The table lists the minimum optical phonon frequency, maximum zone-centre phonon frequency without LO shift and mean nearest-neighbour distance of 6 crystals of four elements, all calculated with PBE+D3(BJ) in VASP 6.6.1.

| crystal | structure | min. optical phonon at Γ (cm⁻¹) | max. phonon at Γ, no LO shift (cm⁻¹) | mean nearest-neighbour distance (Å) |
|---|---|---|---|---|
| HfTiN2Cl2 | Pmm2 | 86.5 | 701.55 | 2.2011 |
| ZnHgPI | P3m1 | 18.7 | 315.10 | 2.5455 |
| Sc2Te2ICl | P3m1 | 24.6 | 281.36 | 2.8022 |
| LuBiS2O | P4/nmm | 25.5 | 524.59 | 2.4516 |
| TiSnSeS3 | P3m1 | 29.8 | 365.03 | 2.5167 |
| WMoSeS3 | Cm | 134.1 | 438.38 | 2.4214 |

The largest mean nearest-neighbour distance belongs to Sc2Te2ICl, at 2.8022 Å, and the smallest mean nearest-neighbour distance to HfTiN2Cl2, at 2.2011 Å. A larger mean nearest-neighbour distance usually comes with a lower maximum zone-centre phonon frequency without LO shift here, with some exceptions. Take LuBiS2O and WMoSeS3: the mean nearest-neighbour distance is larger for LuBiS2O (2.4516 Å against 2.4214 Å), but the maximum zone-centre phonon frequency without LO shift is higher (524.59 cm⁻¹ against 438.38 cm⁻¹).